# Fermi velocity, mean nearest-neighbour distance, density of states near the Fermi level and formation energy across a set of crystals of three elements

The table below lists the Fermi velocity, mean nearest-neighbour distance, density of states near the Fermi level and formation energy of 11 crystals of three elements. All values were calculated with WC in Quantum ESPRESSO 7.5.

```
crystal  structure  mean Fermi velocity (×10⁵ m/s)  mean nearest-neighbour distance (Å)  DOS within 0.2 eV of the Fermi level (states/eV per atom)  formation energy (eV/atom)
TiCrC          R3m                            2.38                                1.993                                                      0.828                       -0.40
TiMoC          R3m                            2.63                                2.093                                                      0.729                       -0.47
LaNiC2        Amm2                            2.90                                1.865                                                      0.525                       -0.31
ZrRh2Sn    Heusler                            2.92                                2.798                                                      0.932                       -0.77
TiAlN2       P-4m2                            3.11                                1.933                                                      0.556                       -1.31
YNiC2         Amm2                            3.54                                1.819                                                      0.322                       -0.43
MgScAg2    Heusler                            5.31                                2.886                                                      0.663                       -0.32
Al2SbAs     P4/mmm                            6.34                                2.748                                                      0.523                       -0.05
B2SbN        P-4m2                            6.45                                1.866                                                      0.354                        0.57
TiTaC2      P4/mmm                            6.87                                2.189                                                      0.296                       -0.87
Al2CuRh    Heusler                            8.54                                2.574                                                      0.350                       -0.63
```

On the whole, the density of states near the Fermi level tends to be lower where the Fermi velocity is higher. An exception is ZrRh2Sn: its Fermi velocity is higher than that of TiMoC (2.92 ×10⁵ m/s against 2.63 ×10⁵ m/s), yet its density of states near the Fermi level is higher (0.932 states/eV per atom against 0.729 states/eV per atom). MgScAg2 and LaNiC2 also go against the tendency. Although MgScAg2 has a higher Fermi velocity than LaNiC2, at 5.31 ×10⁵ m/s versus 2.90 ×10⁵ m/s, the density of states near the Fermi level of MgScAg2 is higher, with 0.663 states/eV per atom against 0.525 states/eV per atom for LaNiC2. The density of states near the Fermi level ranges from 0.296 states/eV per atom for TiTaC2 up to 0.932 states/eV per atom for ZrRh2Sn.